## Computed values of surface energy, work function and mean nearest-neighbour distance for films with (110) faces that contain sulfur

For 10 films with (110) faces that contain sulfur, the table gives the surface energy, work function and mean nearest-neighbour distance as calculated with PBEsol in VASP 6.6.1.

| crystal | crystal structure | film | surface energy (J/m²) | work function (eV) | mean nearest-neighbour distance (Å) |
|---|---|---|---|---|---|
| ThS(110) | rock salt | 8.0 Å | 1.488 | 3.1 | 2.786 |
| ReTeS(110) | F-43m | 8.8 Å | 1.252 | 4.8 | 2.423 |
| NiS(110) | rock salt | 13.2 Å | 0.920 | 5.0 | 2.263 |
| CsRbPt3S4(110) | Fmm2 | 8.3 Å | 0.909 | 4.3 | 2.542 |
| CdS(110) | rock salt | 5.7 Å | 0.823 | 4.9 | 2.655 |
| NiS2(110) | Pa-3 | 5.9 Å | 0.737 | 5.1 | 2.110 |
| SnS(110) | rock salt | 6.1 Å | 0.573 | 4.0 | 2.779 |
| PbS(110) | rock salt | 10.4 Å | 0.545 | 4.3 | 2.835 |
| PbSnS2(110) | P4/mmm | 14.6 Å | 0.275 | 3.7 | 2.758 |
| WSnTe2S2(110) | Imm2 | 16.1 Å | 0.245 | 4.9 | 2.523 |

A larger mean nearest-neighbour distance is, for the most part, accompanied by a smaller work function. PbS(110) and PbSnS2(110) go against this tendency: PbS(110) has the larger mean nearest-neighbour distance of the two (2.835 Å against 2.758 Å), yet its work function, 4.3 eV, is larger than that of PbSnS2(110), 3.7 eV. ThS(110) and SnS(110) have nearly the same mean nearest-neighbour distance, 2.786 Å and 2.779 Å, but clearly different work function: 3.1 eV against 4.0 eV.